**Table of volume per atom and density for crystals that contain germanium**

For 9 crystals that contain germanium, the volume per atom and density were calculated with PBE+D3(BJ), using the unnamed code, and are collected in the table below. The mean atomic mass in the table is fixed by the formula of each crystal, so no calculation is needed for it.

| crystal | volume per atom (Å³) | density (g/cm³) | mean atomic mass (u) |
|---|---|---|---|
| WGe (rock salt) | 16.67 | 12.77 | 128.2 |
| PtGe2 (Pnnm) | 17.57 | 10.72 | 113.4 |
| GeSb2Te4 (I-4m2) | 30.80 | 6.37 | 118.1 |
| GeSe (Pnma) | 23.53 | 5.35 | 75.8 |
| MgGe4 (P4/mmm) | 19.79 | 5.28 | 63.0 |
| Ge3N4 (P6_3/m) | 12.52 | 5.19 | 39.1 |
| GeS2 (2H-MoS2 type) | 18.01 | 4.20 | 45.6 |
| Ge3S4 (P-3m1) | 22.64 | 3.63 | 49.4 |
| KGe2 (P4/mmm) | 36.02 | 2.83 | 61.5 |

No crystal in the table has a density above that of WGe, which is 12.77 g/cm³, and none has one below that of KGe2, which is 2.83 g/cm³. Crystals with a higher mean atomic mass tend to have a higher density as well, though not without exception.

The trend does not hold for KGe2 and Ge3N4. Although KGe2 has the higher mean atomic mass, 61.5 u compared with 39.1 u, its density of 2.83 g/cm³ is lower than that of Ge3N4, 5.19 g/cm³. Although the atoms of KGe2 are heavier, KGe2 is the less dense of the two, because its atoms take up more room: 36.02 Å³ per atom against 12.52 Å³ for Ge3N4.